### Calculated band gap and density of crystals that contain aluminium

The table lists the band gap and density of 14 crystals that contain aluminium. All values were calculated with RPBE in the unnamed plane-wave code.

```json
[
  {"crystal": "GaAlP2 (P3m1)", "band gap (eV)": 1.53, "density (g/cm³)": 3.08},
  {"crystal": "LiAlO2 (R-3m)", "band gap (eV)": 5.97, "density (g/cm³)": 3.21},
  {"crystal": "AlAs (zinc blende)", "band gap (eV)": 1.62, "density (g/cm³)": 3.52},
  {"crystal": "AlAs (wurtzite)", "band gap (eV)": 1.71, "density (g/cm³)": 3.52},
  {"crystal": "TiAl (P4/nmm)", "band gap (eV)": 0.00, "density (g/cm³)": 3.67},
  {"crystal": "GaAlAs2 (P3m1)", "band gap (eV)": 0.57, "density (g/cm³)": 4.22},
  {"crystal": "KTaAl2O6 (P4mm)", "band gap (eV)": 0.24, "density (g/cm³)": 5.09},
  {"crystal": "Al2GaInO6 (R3)", "band gap (eV)": 2.86, "density (g/cm³)": 5.36},
  {"crystal": "TiAlCu2 (P4/mmm)", "band gap (eV)": 0.00, "density (g/cm³)": 5.80},
  {"crystal": "TiAlCo2 (P4/mmm)", "band gap (eV)": 0.00, "density (g/cm³)": 6.27},
  {"crystal": "Al2NiRu (P4/mmm)", "band gap (eV)": 0.00, "density (g/cm³)": 6.74},
  {"crystal": "Al2CuMo2 (I4mm)", "band gap (eV)": 0.00, "density (g/cm³)": 6.88},
  {"crystal": "TiAlRh2 (P4/mmm)", "band gap (eV)": 0.00, "density (g/cm³)": 7.98},
  {"crystal": "TiAlIr2 (P4/mmm)", "band gap (eV)": 0.00, "density (g/cm³)": 12.90}
]
```

- Crystals with a higher density mostly have a smaller band gap.
- Al2GaInO6 and GaAlP2 break the pattern. The density is 5.36 g/cm³ for Al2GaInO6 and 3.08 g/cm³ for GaAlP2. The band gap is 2.86 eV for Al2GaInO6 and 1.53 eV for GaAlP2, so that of Al2GaInO6 is larger.
- KTaAl2O6 and TiAl also break the trend. KTaAl2O6 has the higher density, 5.09 g/cm³ compared with 3.67 g/cm³. But its band gap, 0.24 eV, is larger than the 0.00 eV of TiAl.
- The density is highest for TiAlIr2, at 12.90 g/cm³. It is lowest for GaAlP2, at 3.08 g/cm³.